### A table of ionisation energy, electron affinity and minimum direct gap for sheets that contain bromine

Using GPAW 26.7.0 with HSE06@PBE, the ionisation energy, electron affinity and minimum direct gap were calculated for 7 sheets that contain bromine. The table below shows what came out. The atomic positions and cell shapes come from an earlier relaxation with PBE+D3(BJ).

| crystal | form | ionisation energy (eV) | electron affinity (eV) | minimum direct gap (eV) |
|---|---|---|---|---|
| Mg2SnBr6 | 2 layers | 6.78 | 3.19 | 3.94 |
| ZrBrN | 2 layers | 7.04 | 3.92 | 3.13 |
| CaHBr | 3 layers | 7.54 | 2.06 | 5.48 |
| AlBr3 | single layer | 7.80 | 2.61 | 5.28 |
| InBr3 | 2 layers | 8.06 | 4.25 | 3.85 |
| MgBr2 | 3 layers | 8.12 | 2.31 | 5.80 |
| CaCdBr4 | 2 layers | 8.15 | 3.79 | 4.43 |

As a rule, crystals with a larger minimum direct gap have a smaller electron affinity, though the rule does not hold in every case. InBr3 does not follow this pattern. Its minimum direct gap of 3.85 eV is larger than the 3.13 eV of ZrBrN, yet its electron affinity, 4.25 eV, is larger than that of ZrBrN (3.92 eV). The crystal with the largest minimum direct gap is MgBr2 (5.80 eV), and the one with the smallest minimum direct gap is ZrBrN (3.13 eV).